**Table of product of resistivity and mean free path, basal-plane Drude plasma energy and phonon-limited resistivity at 300 K for crystals of space group P-3m1**

Using the unnamed code with r2SCAN, I obtained product of resistivity and mean free path, basal-plane Drude plasma energy and phonon-limited resistivity at 300 K for 17 crystals of space group P-3m1. These are listed in the table.

```
crystal   resistivity × mean free path (×10⁻¹⁶ Ω m²)  basal-plane Drude plasma energy (eV)  resistivity from phonons at 300 K (μΩ cm)
Hf2TiC3                                       25.995                                   3.7                                       14.2
TaNbN2                                        16.540                                   4.7                                       21.7
Al3NiRu2                                      14.379                                   5.4                                        3.6
Al3CoNi2                                       7.877                                   5.7                                        9.3
TaVC2                                         10.435                                   3.9                                       30.9
Al3NiCu2                                      12.301                                   6.8                                        6.3
Ti3C2N                                        13.112                                   5.5                                       12.4
HfTaC2                                        13.013                                   5.0                                       34.9
Al3Pt2                                        17.304                                   6.1                                        6.0
WMo2                                           7.363                                   7.8                                        5.5
Ta2W                                           6.483                                   6.9                                       13.6
Nb2Mo                                          5.464                                   8.1                                        9.0
AuRhSn2                                       10.287                                   7.6                                       12.2
Al2Ni                                          9.799                                   6.3                                        6.5
Ti3C2                                         14.707                                   3.5                                       42.5
AlCo2Ge2                                      15.305                                   4.4                                       13.9
In3Ni2                                        14.697                                   5.5                                        7.1
```

On the whole, a higher basal-plane Drude plasma energy goes with a smaller product of resistivity and mean free path in this table. This does not hold for Al3Pt2 and TaVC2. Although Al3Pt2 has the higher basal-plane Drude plasma energy (6.1 eV against 3.9 eV), its product of resistivity and mean free path of 17.304 ×10⁻¹⁶ Ω m² is larger than that of TaVC2, 10.435 ×10⁻¹⁶ Ω m². The largest value of basal-plane Drude plasma energy in this set, 8.1 eV, is that of Nb2Mo. The smallest, 3.5 eV, is that of Ti3C2.